Calculated values (r2SCAN+rVV10, VASP 6.6.1) of the net spin moment per atom and Fermi velocity are tabulated for 10 crystals of three elements. The calculations used structures previously relaxed with PBE.

```
crystal     structure  net moment per atom (μB)  mean Fermi velocity (×10⁵ m/s)
EuSnN2           P3m1                      1.66                             1.5
Eu2SeS           R-3m                      3.50                             1.5
EuMnO2           R-3m                      2.93                             1.5
Eu2TeSe          R-3m                      3.50                             1.5
FeCoNi           Imm2                      1.78                             3.1
HfVSi    half-Heusler                      1.62                             3.1
Co2NiIr          Pmm2                      1.30                             3.2
Co2NiRh          Pmm2                      1.37                             3.3
CoNi2Cu          Cmmm                      0.77                             3.4
VGe2B             R3m                      0.92                             4.1
```

Crystals with a higher Fermi velocity mostly have a smaller net spin moment per atom. Against the tendency, the net spin moment per atom of FeCoNi is larger than that of EuSnN2 (1.78 μB against 1.66 μB), although FeCoNi has the higher Fermi velocity (3.1 ×10⁵ m/s against 1.5 ×10⁵ m/s). Mean net spin moment per atom: 2.90 μB for the 4 crystals that contain europium, 1.29 μB for all others.